# Calculated mean nearest-neighbour distance, surface energy and work function of films with (110) faces

Below are the mean nearest-neighbour distance, surface energy and work function of 10 films with (110) faces. All values were calculated with PW91 in SIESTA.

```
crystal	crystal structure	film	mean nearest-neighbour distance (Å)	surface energy (J/m²)	work function (eV)
SnSb(110)	P4/mmm	8.7 Å	2.965	0.4	3.86
ScAg(110)	CsCl type	12.2 Å	2.909	1.2	3.13
AgAu(110)	P4/mmm	6.2 Å	2.905	1.1	4.43
Au(110)	bcc	7.0 Å	2.861	1.1	5.14
ZrNi(110)	Cmcm	9.4 Å	2.587	2.1	2.30
Al2Pt(110)	antifluorite	12.6 Å	2.553	1.4	4.32
Ni2CuIr(110)	Pmmm	6.3 Å	2.522	2.2	4.98
Cu(110)	fcc	10.1 Å	2.516	1.9	4.19
Co2NiIr(110)	Pmmm	8.4 Å	2.486	2.3	4.88
Ti2CN(110)	P4/mmm	8.5 Å	2.083	1.5	3.39
```

Of all entries, the mean nearest-neighbour distance was largest for SnSb(110) (2.965 Å) and smallest for Ti2CN(110) (2.083 Å). Where the surface energy was higher, the mean nearest-neighbour distance was usually smaller. A counterexample was Ni2CuIr(110) compared with Ti2CN(110). Its surface energy of 2.2 J/m² exceeded the 1.5 J/m² of Ti2CN(110), but its mean nearest-neighbour distance of 2.522 Å was larger than the 2.083 Å of Ti2CN(110).